**Density, formation energy and volume per atom of crystals that contain carbon, calculated values**

The following table gives density, formation energy and volume per atom for 12 crystals that contain carbon. The values were obtained from LDA calculations performed with CP2K. Unlike the other columns, the mean atomic mass is determined by the formula alone.

```
crystal,density (g/cm³),formation energy (eV/atom),mean atomic mass (u),volume per atom (Å³)
SiC3O8 (C2),3.204,-1.5948,16,8.296
V2GaC (P6_3/mmc),6.726,-0.5978,46,11.333
YB2C2 (P4/mbm),4.609,-0.5109,27,9.694
CsTi2PC (P4mm),3.912,-0.4353,54,23.058
Cr4GaInC2 (P-6m2),7.719,-0.1113,52,11.201
MoC (NiAs type),8.843,-0.0164,54,10.136
Si5Sn2C (Cmm2),4.136,0.3574,49,19.563
SiC (Iba2),3.427,0.4256,20,9.715
Si5C7 (Amm2),2.441,0.7272,19,12.726
GeSn4C3 (P-4m2),6.833,0.8082,73,17.726
GeSn6C5 (P3m1),6.953,0.8457,70,16.815
Ge5C7 (Cm),5.814,0.9909,37,10.644
```

Of all entries, the density is highest for MoC, at 8.843 g/cm³, and lowest for Si5C7, at 2.441 g/cm³. As a rule, though not without exception, the crystals with a higher mean atomic mass also show a higher density. The tendency does not hold for CsTi2PC and V2GaC. Although CsTi2PC has a higher mean atomic mass (54 u, against 46 u for V2GaC), its density of 3.912 g/cm³ is lower than the 6.726 g/cm³ of V2GaC. In comparison with V2GaC, the crystal CsTi2PC has heavier atoms yet a lower density. The reason is the volume per atom: 23.058 Å³ for CsTi2PC and 11.333 Å³ for V2GaC. For the 4 crystals that contain silicon, the density averages 3.302 g/cm³. The remaining crystals average 6.426 g/cm³.